The table below lists the surface energy, minimum direct gap and ionisation energy of 16 films that contain germanium, all calculated with PBE in VASP.

| crystal | crystal structure | film | surface energy (J/m²) | minimum direct gap (eV) | ionisation energy (eV) |
|---|---|---|---|---|---|
| SiGeO4(010) | P2_1/c | 6.6 Å | 0.84 | 2.85 | 8.469 |
| CsGeBr3(11-20) | R3m | 12.0 Å | 0.05 | 2.24 | 5.707 |
| GeO2(100) | Pbcn | 6.6 Å | 1.30 | 2.01 | 8.399 |
| Ge2N2O(110) | Imm2 | 8.8 Å | 1.47 | 1.85 | 6.817 |
| In2Ge2O7(110) | C2/m | 10.6 Å | 0.74 | 1.69 | 7.380 |
| GeSnSe2(11-20) | R3m | 4.1 Å | 0.13 | 1.48 | 4.836 |
| GeSe2(110) | I-42d | 12.8 Å | 0.39 | 1.46 | 6.114 |
| GeSnTeS(010) | Cm | 8.4 Å | 0.20 | 1.03 | 4.733 |
| Ge4SnTe4S(010) | Cm | 8.4 Å | 0.19 | 0.88 | 4.809 |
| CaGaGeH(11-20) | P3m1 | 10.4 Å | 0.73 | 0.71 | 4.161 |
| Ge2Sn2Te3Se(010) | Cm | 8.6 Å | 0.19 | 0.70 | 4.615 |
| CaGa2GeTe(11-20) | P6_3mc | 4.2 Å | 0.48 | 0.66 | 4.241 |
| GeSn2C(11-20) | R3m | 4.0 Å | 0.42 | 0.59 | 4.500 |
| GePbSe2(110) | P4/mmm | 14.9 Å | 0.06 | 0.46 | 4.340 |
| Si3Ge5C2(010) | Cm | 7.3 Å | 0.83 | 0.44 | 4.811 |
| Ge2SnN4(010) | P2_1/m | 8.1 Å | 1.61 | 0.18 | 5.776 |

The minimum direct gap ranges from 0.18 eV for Ge2SnN4(010) up to 2.85 eV for SiGeO4(010). On the whole, the minimum direct gap goes up with the ionisation energy: where the ionisation energy is higher, the minimum direct gap is mostly larger too. The tendency does not hold for Ge2SnN4(010) and CaGaGeH(11-20). Although Ge2SnN4(010) has a higher ionisation energy (5.776 eV against 4.161 eV), its minimum direct gap (0.18 eV) is smaller than that of CaGaGeH(11-20) (0.71 eV). Likewise, In2Ge2O7(110) has a higher ionisation energy than CsGeBr3(11-20) (7.380 eV and 5.707 eV), but the minimum direct gap of In2Ge2O7(110) is smaller than that of CsGeBr3(11-20), with 1.69 eV against 2.24 eV. A similar ionisation energy does not guarantee a similar minimum direct gap. CsGeBr3(11-20) and Ge2SnN4(010) sit at 5.707 eV and 5.776 eV, yet their minimum direct gap values are 2.24 eV and 0.18 eV. Averaged over the 4 crystals that contain oxygen, the minimum direct gap is 2.10 eV. For the remaining crystals the mean is 0.90 eV.